**Tabulated density of states near the Fermi level and work function for films with (11-20) faces**

The following table gives the calculated density of states near the Fermi level and work function of 16 films with (11-20) faces. The calculations were carried out with PBEsol in SIESTA. The structures used here had previously been relaxed with r2SCAN.

```
crystal          crystal structure   film  DOS within 0.2 eV of the Fermi level (states/eV per atom)  work function (eV)
VGe2(11-20)                 P6_222  6.3 Å                                                      0.634                 4.1
Si5C3(11-20)                  P3m1  4.8 Å                                                      0.122                 4.6
Ni2MoSi3(11-20)                R3m  7.5 Å                                                      0.693                 4.6
Co2NiSi6(11-20)              P-3m1  7.5 Å                                                      0.548                 4.9
Nb2PC(11-20)              P6_3/mmc  8.2 Å                                                      0.631                 3.9
BaRu2O6(11-20)               P-31m  7.9 Å                                                      0.471                 4.8
Mo2O3(11-20)                  R-3c  9.3 Å                                                      0.271                 4.0
V2SiC(11-20)                  R-3m  8.6 Å                                                      0.745                 4.0
VMoN2(11-20)                 P-6m2  7.0 Å                                                      0.565                 4.1
NbS(11-20)               NiAs type  6.5 Å                                                      0.737                 3.9
NbVC(11-20)                   P3m1  4.5 Å                                                      0.877                 3.2
PtRu(11-20)                WC type  6.9 Å                                                      1.538                 4.9
AlCu(11-20)                WC type  8.3 Å                                                      0.355                 4.0
TiNbC2(11-20)                 R-3m  4.6 Å                                                      0.610                 3.7
NiS(11-20)                     R3m  4.7 Å                                                      0.835                 5.1
RuO3(11-20)                 P6_322  9.4 Å                                                      0.497                 6.4
```

The values of the work function extend from 3.2 eV, obtained for NbVC(11-20), up to 6.4 eV, obtained for RuO3(11-20). No clear relation between the density of states near the Fermi level and the work function can be discerned in this table. The mean work function is 5.4 eV among the 3 crystals that contain ruthenium and 4.2 eV among the remaining ones.